Defect formation energy, maximum gap near the Fermi level, maximum shift of a host atom and outward shift of the neighbours across oxygen vacancies

Below you'll find defect formation energy, maximum gap near the Fermi level, maximum shift of a host atom and outward shift of the neighbours for 7 oxygen vacancies. These are calculated values. I used the unnamed code with r2SCAN.

```
crystal     crystal structure                                               defect  defect formation energy (eV)  max. gap near the Fermi level (eV)  max. shift of a host atom (Å)  mean outward shift of neighbours (Å)
MgZn7O8                    Pm            O vacancy (site 3 of 8), cell of 31 atoms                           4.2                                 1.8                            0.3                                 −0.17
TaInO4                   P2/c  O vacancy (next to 1 In and 2 Ta), cell of 23 atoms                           4.9                                 2.6                            0.7                                 −0.14
Os3Sn15O14                 Cm           O vacancy (site 6 of 10), cell of 31 atoms                           3.8                                 1.7                            0.3                                 −0.03
GeBi2O5                Cmc2_1            O vacancy (1-fold site), cell of 31 atoms                           3.1                                 2.8                            0.2                                 −0.21
ZnCd3O4                 P-43m                          O vacancy, cell of 31 atoms                           2.6                                 1.3                            0.4                                 −0.12
NbPO5                  P4/nmm            O vacancy (next to 1 P), cell of 27 atoms                           4.9                                 2.8                            0.3                                 −0.27
Ba2CuO2F                 R-3m                          O vacancy, cell of 41 atoms                           5.1                                 1.4                            0.2                                 −0.12
```

There is a rough inverse trend. A larger maximum gap near the Fermi level mostly comes with a smaller outward shift of the neighbours. It doesn't hold for every pair. The O vacancy in Os3Sn15O14 has a maximum gap near the Fermi level of 1.7 eV and the O vacancy in ZnCd3O4 one of 1.3 eV. Still, the outward shift of the neighbours of the O vacancy in Os3Sn15O14 (−0.03 Å) is larger than that of the O vacancy in ZnCd3O4 (−0.12 Å). These are neutral defects. Their energies count atoms as exchanged with the pure elements.